This table gives mean nearest-neighbour distance, shear modulus, formation energy and density for 7 crystals that contain silver. None of these values are measured. They come from PET-OMat-S calculations carried out in UPET. Calculations of this kind do not tell us whether all of these crystals can actually be made, and some of them exist only on paper.

| crystal | structure | mean nearest-neighbour distance (Å) | shear modulus (GPa) | formation energy (eV/atom) | density (g/cm³) |
|---|---|---|---|---|---|
| Fe4Co2AgAu | Pmmm | 2.4793 | 48.95 | 0.153 | 10.1 |
| CoCu2Ag3 | P4mm | 2.6252 | 32.94 | 0.159 | 9.6 |
| Al4Ni2CuAg | P4/mmm | 2.5644 | 44.53 | -0.347 | 6.2 |
| Li2Ag2Sn2SbAs3 | Fmm2 | 2.6809 | 17.12 | -0.191 | 5.4 |
| CaHfAg2Sn4 | P4/mmm | 3.1319 | 19.94 | -0.261 | 8.1 |
| Al7Ag | Fm-3m | 2.8647 | 21.43 | 0.007 | 3.7 |
| Nb4Al6Ag3Si3 | Pmm2 | 2.6611 | 68.06 | -0.220 | 6.0 |

Nb4Al6Ag3Si3 has the highest shear modulus in the table (68.06 GPa), and Li2Ag2Sn2SbAs3 the lowest (17.12 GPa). The shear modulus and the mean nearest-neighbour distance tend to move in opposite directions here: a higher shear modulus usually comes with a smaller mean nearest-neighbour distance. The trend does not hold for Nb4Al6Ag3Si3 and Al4Ni2CuAg. The shear modulus is 68.06 GPa for Nb4Al6Ag3Si3 and 44.53 GPa for Al4Ni2CuAg, while the mean nearest-neighbour distance is 2.6611 Å and 2.5644 Å respectively, so the mean nearest-neighbour distance of Nb4Al6Ag3Si3 is larger.